## Table of electron affinity, ionisation energy and band gap for films that contain magnesium

The table lists the electron affinity, ionisation energy and band gap of 15 films that contain magnesium. All values were calculated with HSE06 in VASP. The crystal structures were relaxed with PBEsol before these calculations.

```
crystal             crystal structure                     film  electron affinity (eV)  ionisation energy (eV)  band gap (eV)
MgZn2S3(11-20)                   P3m1                    7.7 Å                    2.96                     6.9            3.9
MgZn2CdS4(11-20)                  R3m                    9.8 Å                    3.27                     6.7            3.4
MgCdSeS(11-20)                    R3m                    6.2 Å                    3.38                     6.6            3.2
MgZnCd2S4(11-20)                 P3m1                   10.0 Å                    3.49                     6.7            3.2
Mg3ZnO4(010)                     C2/m                    7.5 Å                    2.78                     5.6            2.8
Mg3Ge2O5(001)                       –  10 Å, Ge at the surface                    2.89                     5.6            2.7
MgZnO2(100)                      Pmmn                    6.0 Å                    3.40                     5.9            2.5
Li3Mg4CuN4(101)                     –  12 Å, Cu at the surface                    1.98                     4.2            2.3
LiMgN(101)                          –  12 Å, Li at the surface                    1.75                     3.9            2.1
MgSnCS(11-20)                     R3m                    3.8 Å                    4.05                     5.7            1.6
Mg2SnS3(010)                     Immm                    8.2 Å                    3.08                     4.7            1.6
Na2Mg2SbAs(110)                  Pmma                    4.5 Å                    2.48                     4.1            1.6
Mg5Si5As8P2(11-20)                  –   10 Å, P at the surface                    4.11                     5.2            1.0
Mg4SiGe(11-20)                   R-3m                    9.0 Å                    3.09                     4.0            0.9
CaMgSi(010)                      Pnma                   11.0 Å                    3.05                     3.6            0.5
```

Crystals with a higher ionisation energy mostly have a larger band gap as well. There are exceptions. One exception is Mg5Si5As8P2(11-20). It has a higher ionisation energy than LiMgN(101) (5.2 eV against 3.9 eV), but its band gap is smaller (1.0 eV against 2.1 eV). Mean band gap: 0.8 eV for the 3 crystals that contain silicon, 2.6 eV for the others. MgZn2S3(11-20) has the largest band gap in the table, 3.9 eV. CaMgSi(010) has the smallest band gap, 0.5 eV.